Here we give calculated band gap and mean nearest-neighbour distance for 9 films with (001) faces that contain fluorine. All values come from PBE runs in VASP.

```
crystal       crystal structure                     film  band gap (eV)  mean nearest-neighbour distance (Å)
KNa2F3(001)                   –   8 Å, Na at the surface            4.7                               2.4719
K3Ag2F5(001)                  –  14 Å, Ag at the surface            1.7                               2.5494
CaZnF4(001)              I4_1/a                    8.4 Å            5.0                               2.0055
Rb2K3F5(001)                  –  14 Å, Rb at the surface            4.7                               2.7077
RbF(001)              rock salt                   14.4 Å            4.9                               2.8401
ZnF2(001)                rutile                    7.9 Å            3.5                               1.9707
VF2(001)                 rutile                    4.9 Å            0.0                               2.0260
KF(001)               rock salt                    5.4 Å            5.0                               2.6566
MgF2(001)                rutile                    6.2 Å            6.2                               1.9134
```

For these crystals, knowing the mean nearest-neighbour distance says little about the band gap. CaZnF4(001) and VF2(001) have nearly the same mean nearest-neighbour distance (2.0055 Å and 2.0260 Å) but clearly different band gaps (5.0 eV and 0.0 eV).